This report covers 13 crystals of space group Pm. Their volume per atom and density were obtained from PBEsol calculations carried out in the unnamed plane-wave code and are given in the following table. It should be stated that the mean atomic mass follows from the formula alone and is not a calculated quantity.

| crystal | volume per atom (Å³) | density (g/cm³) | mean atomic mass (u) |
|---|---|---|---|
| AlGaBN3 | 9.077 | 4.6 | 24.9 |
| Y7ScO12 | 12.340 | 5.8 | 43.0 |
| ZrWO5 | 13.639 | 6.2 | 50.7 |
| ScNi6Te2C2 | 14.294 | 7.1 | 61.5 |
| Sc3B5P8 | 14.314 | 3.2 | 27.3 |
| TiPtSi2 | 15.161 | 8.2 | 74.8 |
| Zr3HfSi8 | 16.199 | 5.8 | 56.4 |
| Nb3Pt3Si2GeSn | 16.950 | 10.9 | 111.1 |
| Al4GaIn3 | 20.132 | 5.4 | 65.3 |
| Ag2SeC2SN2 | 23.032 | 3.4 | 47.4 |
| AlGaCd2As2S2 | 23.549 | 4.7 | 66.9 |
| In4As3P | 27.482 | 5.4 | 89.4 |
| MgZnHgTe3 | 31.828 | 5.9 | 112.2 |

In general, the higher the mean atomic mass, the larger the volume per atom, with some exceptions. TiPtSi2 and Ag2SeC2SN2 form an exception: the higher mean atomic mass belongs to TiPtSi2 (74.8 u, compared with 47.4 u), whereas its volume per atom (15.161 Å³) is smaller than that of Ag2SeC2SN2 (23.032 Å³). Among all entries, the volume per atom is largest for MgZnHgTe3, with 31.828 Å³, and smallest for AlGaBN3, with 9.077 Å³. Nb3Pt3Si2GeSn and MgZnHgTe3 show that a similar mean atomic mass need not imply a similar volume per atom: their mean atomic masses are 111.1 u and 112.2 u, their volumes per atom 16.950 Å³ and 31.828 Å³. Averaged over the 3 crystals that contain scandium, the volume per atom is 13.649 Å³. For the remaining crystals the mean is 19.705 Å³.